Here 14 crystals of space group P4/mbm that contain oxygen are set out with their density, lattice parameter a and formation energy. None of these figures is measured: each was computed with PBEsol in GPAW 26.7.0.

| crystal | density (g/cm³) | a (Å) | formation energy (eV/atom) |
|---|---|---|---|
| NaSbO3 | 5.53 | 5.4094 | -1.599 |
| NaNbO3 | 4.61 | 5.4681 | -2.569 |
| AgSbO3 | 7.74 | 5.4774 | -0.920 |
| SrRuO3 | 6.60 | 5.4891 | -1.867 |
| NaTaO3 | 7.01 | 5.4902 | -2.676 |
| AgNbO3 | 6.94 | 5.4936 | -1.884 |
| SrTiO3 | 5.14 | 5.5137 | -3.235 |
| Sr2MgWO6 | 6.34 | 5.5326 | -2.648 |
| Sr2HfTiO6 | 6.52 | 5.6122 | -3.313 |
| Sr2ZrTiO6 | 5.36 | 5.6132 | -3.301 |
| SrNbO3 | 5.90 | 5.6517 | -2.949 |
| SrSnO3 | 6.39 | 5.6634 | -2.317 |
| Sr2HfSnO6 | 7.05 | 5.7087 | -2.874 |
| SrHfO3 | 7.66 | 5.7303 | -3.401 |

Of all the crystals listed, SrHfO3 has the largest lattice parameter a (5.7303 Å) and NaSbO3 the smallest (5.4094 Å). The formation energy and the lattice parameter a broadly move in opposite directions: the crystals with a higher formation energy are, for the most part, those with a smaller lattice parameter a. Compare SrSnO3 with SrTiO3. The formation energy of SrSnO3 is higher (-2.317 eV/atom against -3.235 eV/atom), while its lattice parameter a is larger (5.6634 Å against 5.5137 Å). Averaged over the 3 crystals that contain hafnium, the lattice parameter a comes to 5.6837 Å, compared with 5.5275 Å for the rest.